The table below lists density, band gap and lattice parameter a for 9 crystals with the zinc-blende structure. These are calculated values, obtained with r2SCAN+rVV10 using the unnamed code.

| crystal | density (g/cm³) | band gap (eV) | a (Å) |
|---|---|---|---|
| TaC | 11.6 | 0.00 | 4.8034 |
| HgTe | 7.8 | 0.00 | 6.5265 |
| SiGe | 4.0 | 0.72 | 5.5319 |
| SnC | 6.8 | 0.99 | 5.0363 |
| ZnO | 5.8 | 1.08 | 4.5390 |
| BAs | 5.2 | 1.34 | 4.7751 |
| GaP | 4.2 | 1.79 | 5.4360 |
| ScN | 3.4 | 2.80 | 4.8627 |
| AlN | 3.3 | 3.90 | 4.3648 |

TaC has the highest density, at 11.6 g/cm³, while AlN has the lowest, at 3.3 g/cm³. On the whole, the band gap goes down as the density goes up: where the density is higher, the band gap is usually smaller. An example that does not fit is ZnO against SiGe: 5.8 g/cm³ against 4.0 g/cm³ in density, but 1.08 eV against 0.72 eV in band gap, so the band gap of ZnO is larger.